Each row holds one of 12 crystals that contain iron. The columns give the heat capacity at 300 K, density, elastic constant C44 and Poisson's ratio, calculated with PBEsol in VASP.

<table>
<tr><th>crystal</th><th>structure</th><th>isobaric heat capacity at 300 K (J/(K·mol of atoms))</th><th>density (g/cm³)</th><th>C44 (GPa)</th><th>Poisson's ratio</th></tr>
<tr><td>Ti2Fe</td><td>I4/mcm</td><td>24.16</td><td>5.83</td><td>23</td><td>0.43</td></tr>
<tr><td>FeSi</td><td>P2_13</td><td>20.74</td><td>6.52</td><td>161</td><td>0.24</td></tr>
<tr><td>LaFe2P2</td><td>I4/mmm</td><td>22.14</td><td>6.79</td><td>94</td><td>0.24</td></tr>
<tr><td>FeSi</td><td>CsCl type</td><td>21.44</td><td>6.83</td><td>108</td><td>0.29</td></tr>
<tr><td>VAlFe2</td><td>Heusler</td><td>21.73</td><td>7.02</td><td>143</td><td>0.24</td></tr>
<tr><td>Zr2Fe</td><td>I4/mcm</td><td>24.69</td><td>7.34</td><td>25</td><td>0.39</td></tr>
<tr><td>NbAlFe2</td><td>Heusler</td><td>22.09</td><td>7.69</td><td>133</td><td>0.25</td></tr>
<tr><td>FeSe2</td><td>Pa-3</td><td>22.90</td><td>7.70</td><td>94</td><td>0.19</td></tr>
<tr><td>VFeSb</td><td>half-Heusler</td><td>22.78</td><td>8.10</td><td>48</td><td>0.34</td></tr>
<tr><td>TiFe2Sn</td><td>Heusler</td><td>23.10</td><td>8.74</td><td>118</td><td>0.26</td></tr>
<tr><td>NbFeBi</td><td>half-Heusler</td><td>23.49</td><td>10.96</td><td>44</td><td>0.33</td></tr>
<tr><td>TaFeSb</td><td>half-Heusler</td><td>23.19</td><td>11.66</td><td>81</td><td>0.29</td></tr>
</table>

Among these crystals, the elastic constant C44 is highest for FeSi (P2_13) (161 GPa). It is lowest for Ti2Fe (23 GPa). A higher elastic constant C44 tends to go with a lower heat capacity at 300 K. The rule does not hold for every pair. TiFe2Sn and LaFe2P2 form an exception. The elastic constant C44 of TiFe2Sn is 118 GPa, against 94 GPa for LaFe2P2. The heat capacity at 300 K of TiFe2Sn is 23.10 J/(K·mol of atoms), which is higher than the 22.14 J/(K·mol of atoms) of LaFe2P2.